Calculated shear modulus and Debye temperature of crystals of space group P2/m

Below are the shear modulus and Debye temperature of 11 crystals of space group P2/m. The values come from SevenNet-0 calculations done in SevenNet, not from measurement.

| crystal | shear modulus (GPa) | elastic Debye temperature (K) |
|---|---|---|
| In6CoCu2Au3 | 15 | 150.71 |
| Sn4TeSeS2 | 18 | 199.30 |
| LaScO3 | 37 | 362.81 |
| Li2CoGeO4 | 41 | 471.00 |
| NbW2Mo | 42 | 229.21 |
| Fe2NiPt3 | 51 | 256.33 |
| ZrNb3O8 | 57 | 464.63 |
| FeCo3Ni4 | 58 | 385.94 |
| MnFeNiPt | 66 | 334.24 |
| Zr2HfN3 | 98 | 475.54 |
| Hf2SiGeO8 | 114 | 585.56 |

At the top of the range in shear modulus sits Hf2SiGeO8 with 114 GPa, and at the bottom In6CoCu2Au3 with 15 GPa. As a rule, the Debye temperature tends to be higher where the shear modulus is higher. Compare MnFeNiPt and Li2CoGeO4: MnFeNiPt has a higher shear modulus, 66 GPa against 41 GPa, and still its Debye temperature of 334.24 K is lower than the 471.00 K of Li2CoGeO4.